Calculated change in volume per atom and distance to the site's neighbours of point defects in crystals that contain arsenic

The table below gives the calculated change in volume per atom and distance to the site's neighbours of 10 point defects in crystals that contain arsenic, obtained with MACE-MPA-0 in MACE.

```
crystal    crystal structure                                        defect  change in volume (%)  mean distance to neighbours (Å)
Cu2AuAsS4              P-42m                    Si-doped, cell of 32 atoms                 -1.33                            2.182
SrNiAgAs2              I-4m2  10% P, +2% biaxial strain in the (001) plane                 -1.15                            2.397
ZnSnAsP                 Pmm2                                        25% Si                 -0.87                            2.486
GaAs                wurtzite                                      5.56% Fe                 -0.60                            2.407
GaInAsP                  R3m                    Mg-doped, cell of 28 atoms                 -0.54                            2.552
CdAs2                 I4_122                                      6.25% Se                  0.18                            2.697
MgSnAs2                I-42d                    In-doped, cell of 32 atoms                  0.45                            2.654
In2AsP                   R3m                    Sn-doped, cell of 28 atoms                  0.48                            2.680
PdAs2                   Pa-3                    Sb-doped, cell of 24 atoms                  1.59                            2.619
Al4AsN3                P-43m                    Si-doped, cell of 32 atoms                  5.12                            2.505
```

The change in volume per atom ranges from -1.33 % for Si-doped Cu2AuAsS4 to 5.12 % for Si-doped Al4AsN3. In most cases a crystal with a larger change in volume per atom also has a larger distance to the site's neighbours. Compare Si-doped Al4AsN3 and CdAs2 with 6.25% Se: 5.12 % against 0.18 % for the change in volume per atom, but 2.505 Å against 2.697 Å for the distance to the site's neighbours, so the distance to the site's neighbours of Si-doped Al4AsN3 is smaller despite its larger change in volume per atom.